## Table of minimum direct gap, surface energy and electron affinity for films with (010) faces

For 11 films with (010) faces the calculated minimum direct gap, surface energy and electron affinity are given below. The calculations used PBEsol and were run in VASP.

```
crystal          crystal structure    film  minimum direct gap (eV)  surface energy (J/m²)  electron affinity (eV)
In3Sb2P(010)                  Imm2   6.7 Å                      0.6                    0.5                     4.5
InTe(010)                     C2/m   8.9 Å                      0.7                    0.3                     4.5
Al2GaInSb4(010)                 Cm  11.0 Å                      0.7                    0.5                     4.2
Pt2GeCO2(010)                   Pc  10.8 Å                      0.7                    0.3                     5.7
NbNO(010)                   P2_1/c   7.5 Å                      0.9                    2.9                     2.3
GeSn4Te2S3(010)                R3m   4.2 Å                      1.1                    0.2                     3.7
AlIn4As2P3(010)                 Cm   8.3 Å                      1.2                    0.7                     4.0
LaYSc2O6(010)                   Cm   3.5 Å                      2.9                    1.1                     2.3
HfTiO4(010)                     Pc  14.8 Å                      3.0                    1.6                     4.4
Li2TiO3(010)                  Immm   7.9 Å                      3.1                    0.6                     2.9
Li4BrCl3(010)                 C2/m   7.3 Å                      4.9                    0.3                     1.7
```

There is a tendency for the electron affinity to go down as the minimum direct gap goes up, with some exceptions. HfTiO4(010) and NbNO(010) go against this tendency. HfTiO4(010) has the larger minimum direct gap (3.0 eV against 0.9 eV), yet its electron affinity is larger (4.4 eV against 2.3 eV). Of all entries, Li4BrCl3(010) shows the largest minimum direct gap (4.9 eV) and In3Sb2P(010) the smallest (0.6 eV).